For 8 crystals of space group R-3m that contain fluorine, the volume per atom and density were obtained from PBE calculations in VASP 6.6.1 and are collected in the following table. The mean atomic mass was obtained from the formula and not from the calculations.

```
crystal,volume per atom (Å³),mean atomic mass (u),density (g/cm³)
TaAl2F,15.8,63,6.66
Be2PtF,10.6,58,9.11
KLiF2,13.3,21,2.62
Ca2F3,18.8,27,2.42
Ca2F,25.9,33,2.12
Ca2AsF,22.7,44,3.19
Zr2F3,16.7,48,4.77
InH2F3,12.4,29,3.86
```

In most cases, the volume per atom is smaller where the density is higher. This tendency does not hold for TaAl2F and InH2F3. Although TaAl2F has the higher density of the two (6.66 g/cm³ against 3.86 g/cm³), its volume per atom, 15.8 Å³, is larger than that of InH2F3, 12.4 Å³. Although TaAl2F has the larger volume per atom, it is denser than InH2F3. This is explained by the higher mean atomic mass of TaAl2F, 63 u against 29 u, since the density is given by the mean atomic mass divided by the volume per atom. For the 3 crystals that contain calcium, the volume per atom averages 22.5 Å³, against 13.8 Å³ for all other entries.